This file holds transverse speed of sound and mean nearest-neighbour distance for 16 crystals that contain boron. The values come from SevenNet-l3i5 calculations run in SevenNet.

| crystal | structure | transverse speed of sound (km/s) | mean nearest-neighbour distance (Å) |
|---|---|---|---|
| In5BN6 | Cm | 2.9 | 1.9187 |
| Ta2BP | R-3m | 2.4 | 2.3489 |
| CeIr3B | Pm-3m | 1.6 | 2.3191 |
| B5SbAs4 | R3m | 3.4 | 2.0923 |
| RbZn2BO3F2 | R32 | 2.2 | 1.7977 |
| GaB2SbP2 | P3m1 | 3.4 | 2.1087 |
| Ti3VMn4B4 | Amm2 | 4.4 | 2.1754 |
| YCr2B6 | Immm | 5.0 | 1.9315 |
| LiBSe2 | P3m1 | 1.8 | 2.1508 |
| Al3BAs2P2 | Pmm2 | 3.6 | 2.2737 |
| MnCoB2 | Amm2 | 3.9 | 1.9666 |
| La4B2O5 | C2/m | 2.7 | 1.9023 |
| La4B2NO4 | Cm | 2.6 | 1.9304 |
| Cr8BC3 | P422 | 4.4 | 2.1168 |
| YCo3NiB | P6/mmm | 2.7 | 2.2558 |
| AlRe2B2 | Cmmm | 2.4 | 2.1419 |

The transverse speed of sound does not follow the mean nearest-neighbour distance in any clear way in these data. Ta2BP has the largest mean nearest-neighbour distance in the table, 2.3489 Å. RbZn2BO3F2 has the smallest mean nearest-neighbour distance, 1.7977 Å.